For 11 crystals with the rock-salt structure, the density and lattice parameter a were calculated with BLYP+D3(BJ). The calculations were performed with the unnamed code, and the results are collected in the table.

```
crystal  density (g/cm³)  a (Å)
KBr                  2.9  6.493
HgS                  9.1  5.539
ZrS                  5.9  5.181
CaO                  3.4  4.763
CdO                  8.0  4.744
ZrC                  6.7  4.676
HfC                 12.8  4.625
ZrN                  7.4  4.563
MnO                  5.3  4.454
TaN                 15.3  4.393
TiC                  5.1  4.284
```

With 6.493 Å, KBr has the largest lattice parameter a of all crystals in the table, whereas the lattice parameter a of TiC is smallest, at 4.284 Å. The density does not follow the lattice parameter a in any clear way for these crystals. A similar lattice parameter a does not imply a similar density, as the comparison of ZrC (4.676 Å, 6.7 g/cm³) with HfC (4.625 Å, 12.8 g/cm³) shows. Descending the group in the series TiC 4.284 Å, ZrC 4.676 Å, HfC 4.625 Å does not change the lattice parameter a in a consistent direction.